### Band gaps for crystals of space group I-4m2

We calculated the band gaps for 7 crystals of space group I-4m2 with WC in SIESTA, and the results are listed below. Keep in mind that the structures were first relaxed with PBE, and only then were the values calculated with another method. You do not need a calculation for the mean atomic mass: it comes straight from the formula.

| crystal | mean atomic mass (u) | band gap (eV) |
|---|---|---|
| Al2Ga3N5 | 33 | 2.3 |
| La2Ti3ZnO10 | 40 | 2.0 |
| Al2Ga3P5 | 42 | 1.4 |
| Al2Ga3As5 | 64 | 0.7 |
| Al2Ga3Sb5 | 87 | 0.2 |
| La2Ga5In5Ni | 97 | 0.0 |
| LaNbSi2O8 | 35 | 2.2 |

Every crystal that ranks high in band gap ranks correspondingly low in mean atomic mass, so the two orders are exact opposites. Of all the crystals in the table, Al2Ga3N5 has the largest band gap, 2.3 eV, and La2Ga5In5Ni has the smallest, 0.0 eV. As a rule, WC gives band gaps that are smaller than measured. Calculations of this kind say nothing about whether each of these crystals can be made, and some of them exist only on paper.